Calculated electron affinity, ionisation energy and minimum direct gap: films with (100) faces

The table lists electron affinity, ionisation energy and minimum direct gap for 19 films with (100) faces, calculated with r2SCAN in VASP 6.6.1. Structures: relaxed with PBEsol prior to these calculations.

```
crystal,crystal structure,film,electron affinity (eV),ionisation energy (eV),minimum direct gap (eV)
Rb2CdCl4(100),I4/mmm,5.2 Å,2.425,6.7,4.7
Sc3Ga2N5(100),C2/m,18.0 Å,3.276,4.4,1.2
ZrSiO4(100),I-4m2,7.4 Å,2.336,6.1,4.0
Cs2SnBrCl5(100),I4mm,7.4 Å,4.270,7.4,3.1
In3SbAsP(100),Imm2,10.9 Å,4.035,4.9,0.8
Mg3Se2S(100),I-4m2,8.3 Å,3.058,6.6,3.5
SiGeO4(100),Pmn2_1,8.3 Å,5.497,7.2,1.7
Pb3Te2S(100),I4/mmm,4.5 Å,3.528,4.9,1.4
SiO2(100),Pna2_1,5.1 Å,2.436,8.8,6.4
LiSbTe2(100),P-42_1m,7.3 Å,4.146,5.2,1.2
Al2In3P5(100),I-4m2,8.1 Å,4.063,5.6,1.8
NbGaO4(100),C2/m,6.0 Å,3.809,7.9,4.1
WO3(100),P4/ncc,13.2 Å,7.633,9.0,1.4
GaPO4(100),I-4,7.4 Å,5.185,9.0,3.8
LiBiTeSe(100),Pmn2_1,8.9 Å,4.167,5.1,1.0
SnO2(100),P4_2/mnm,11.9 Å,6.496,8.5,2.0
Sc2AlN3(100),C2/m,13.8 Å,3.243,4.2,1.0
AlIn4As5(100),I-4m2,6.4 Å,4.627,5.1,1.0
HfO2(100),Pca2_1,10.4 Å,2.849,7.5,4.6
```

In most cases, the larger the minimum direct gap, the higher the ionisation energy. Compare Rb2CdCl4(100) and WO3(100): minimum direct gap 4.7 eV against 1.4 eV, ionisation energy 6.7 eV against 9.0 eV. Here the larger minimum direct gap comes with an ionisation energy that is lower.